For 11 crystals of space group Fm-3m, the elastic constant C11 and Young's modulus were calculated with r2SCAN in VASP 6.6.1. The results follow.

<table>
<tr><th>crystal</th><th>C11 (GPa)</th><th>Young's modulus (GPa)</th></tr>
<tr><td>CaNb2O6</td><td>452</td><td>264.21</td></tr>
<tr><td>Ba2WMoO6</td><td>330</td><td>235.58</td></tr>
<tr><td>CaGe2PbO6</td><td>330</td><td>317.51</td></tr>
<tr><td>Ba2TiMoO6</td><td>325</td><td>270.92</td></tr>
<tr><td>SrGe2PbO6</td><td>316</td><td>313.81</td></tr>
<tr><td>Ba2YTaO6</td><td>303</td><td>220.39</td></tr>
<tr><td>BaGe2PbO6</td><td>284</td><td>293.38</td></tr>
<tr><td>AlMo3</td><td>272</td><td>186.82</td></tr>
<tr><td>Cu7W</td><td>216</td><td>156.51</td></tr>
<tr><td>Li3Ge</td><td>48</td><td>60.61</td></tr>
<tr><td>K2ReBr6</td><td>23</td><td>20.21</td></tr>
</table>

Crystals with a higher elastic constant C11 tend to have a higher Young's modulus as well. CaNb2O6 and SrGe2PbO6 depart from this. CaNb2O6 has the higher elastic constant C11 (452 GPa against 316 GPa), yet its Young's modulus is lower (264.21 GPa against 313.81 GPa). CaNb2O6 shows the highest elastic constant C11 of the set, 452 GPa, and K2ReBr6 the lowest, 23 GPa.